The table below lists the maximum zone-centre phonon frequency without LO shift, Debye temperature and minimum optical phonon frequency of 9 crystals that contain niobium, calculated with LDA in the unnamed code.

<table>
<tr><th>crystal</th><th>max. phonon at Γ, no LO shift (cm⁻¹)</th><th>elastic Debye temperature (K)</th><th>min. optical phonon at Γ (cm⁻¹)</th></tr>
<tr><td>ScNbSiGeO8 (I-4m2)</td><td>1022</td><td>687.60</td><td>104.2</td></tr>
<tr><td>LuNbSiGeO8 (I-4m2)</td><td>1045</td><td>587.88</td><td>95.2</td></tr>
<tr><td>YNbSiGeO8 (I-4m2)</td><td>1045</td><td>635.35</td><td>87.4</td></tr>
<tr><td>Rb2TaNbO6 (P4/mmm)</td><td>792</td><td>616.13</td><td>-183.3</td></tr>
<tr><td>BaSrNb2O6 (Fm-3m)</td><td>765</td><td>544.81</td><td>68.9</td></tr>
<tr><td>ZrNb3O8 (Cmmm)</td><td>649</td><td>524.47</td><td>-84.1</td></tr>
<tr><td>NbAlSiGeO8 (I-4m2)</td><td>1020</td><td>605.88</td><td>111.1</td></tr>
<tr><td>YNbSiGeS8 (I-4m2)</td><td>599</td><td>383.00</td><td>-75.4</td></tr>
<tr><td>Nb2PtIrMo4 (Pm)</td><td>308</td><td>378.47</td><td>71.8</td></tr>
</table>

A crystal with a higher Debye temperature usually also has a higher maximum zone-centre phonon frequency without LO shift, with some exceptions. The comparison of Rb2TaNbO6 with LuNbSiGeO8 departs from the trend: the Debye temperature is 616.13 K for Rb2TaNbO6 and 587.88 K for LuNbSiGeO8, but the maximum zone-centre phonon frequency without LO shift is 792 cm⁻¹ and 1045 cm⁻¹, so Rb2TaNbO6 has the lower value. With 687.60 K, the Debye temperature of ScNbSiGeO8 is the highest in the table. That of Nb2PtIrMo4, 378.47 K, is the lowest. A negative entry among the phonon frequencies marks an imaginary frequency. The corresponding structure cannot be stable in this arrangement.